## Crystals of four elements: formation energy, volume per atom and density

This table holds calculated formation energy, volume per atom and density for 13 crystals of four elements. The method was MACE-MPA-0, and the program MACE 0.3.16.

```
crystal              formation energy (eV/atom)  volume per atom (Å³)  density (g/cm³)
RbYTeO (Pmm2)                           −1.8524                34.202            3.860
Al3Ga3As2P4 (Cm)                        −0.4882                21.805            3.578
ScGa2BN4 (P3m1)                         −0.6388                10.852            4.806
Ba3ZrNb2O9 (P-3m1)                      −3.0510                14.678            6.283
NdMn6SiGe5 (P-6m2)                      −0.3362                14.774            7.479
Sr7CaTi8O24 (Pm-3m)                     −3.2874                12.201            4.833
CoPdSiGe (P4mm)                         −0.2821                13.526            8.166
Fe2Ni4PdPt (Pmmm)                       −0.1119                12.491           10.767
Ba3Ti2TaO9 (P4/mmm)                     −3.1912                13.652            6.752
CdSnSeS (R3m)                           −0.4543                24.434            5.813
FeCoNiPd (Pmmm)                         −0.0107                12.527            9.275
ZrHfTi2O8 (Imm2)                        −3.3609                11.835            5.769
Cu6SbAsSe8 (Amm2)                       −0.1694                22.933            5.475
```

Of all entries, RbYTeO has the largest volume per atom (34.202 Å³) and ScGa2BN4 the smallest (10.852 Å³). In this table the density and the volume per atom show no clear relation. The relation used throughout is that density is the mean atomic mass, in u, divided by the volume per atom, in Å³, times 1.6605 for a result in g/cm³. A nearly equal density (5.813 g/cm³ for CdSnSeS, 5.769 g/cm³ for ZrHfTi2O8) does not bring an equal volume per atom here: the values are 24.434 Å³ and 11.835 Å³.

It should be recorded that calculations of this type do not settle whether the crystals can be made, and some have not been made.